Calculated values of the mean nearest-neighbour distances are given below for 8 crystals of two elements. They were obtained with PBEsol, using Quantum ESPRESSO. The mean atomic mass given in the table is not a result of the calculations but follows directly from the formula.

<table>
<tr><th>crystal</th><th>mean nearest-neighbour distance (Å)</th><th>mean atomic mass (u)</th></tr>
<tr><td>SrLi3 (Cu3Au type)</td><td>3.519</td><td>27</td></tr>
<tr><td>BaPb3 (R-3m)</td><td>3.362</td><td>190</td></tr>
<tr><td>MgI2 (P6_3/mmc)</td><td>2.828</td><td>93</td></tr>
<tr><td>ScCu (CsCl type)</td><td>2.774</td><td>54</td></tr>
<tr><td>CaGe2 (Cmmm)</td><td>2.691</td><td>62</td></tr>
<tr><td>SiSn (P6_3mc)</td><td>2.590</td><td>73</td></tr>
<tr><td>LiSe (P6_3/mmc)</td><td>2.577</td><td>43</td></tr>
<tr><td>Pd4S (P-42_1c)</td><td>2.338</td><td>92</td></tr>
</table>

The mean nearest-neighbour distance ranges from 2.338 Å for Pd4S to 3.519 Å for SrLi3. Within this set of crystals, the mean nearest-neighbour distance shows no evident dependence on the mean atomic mass.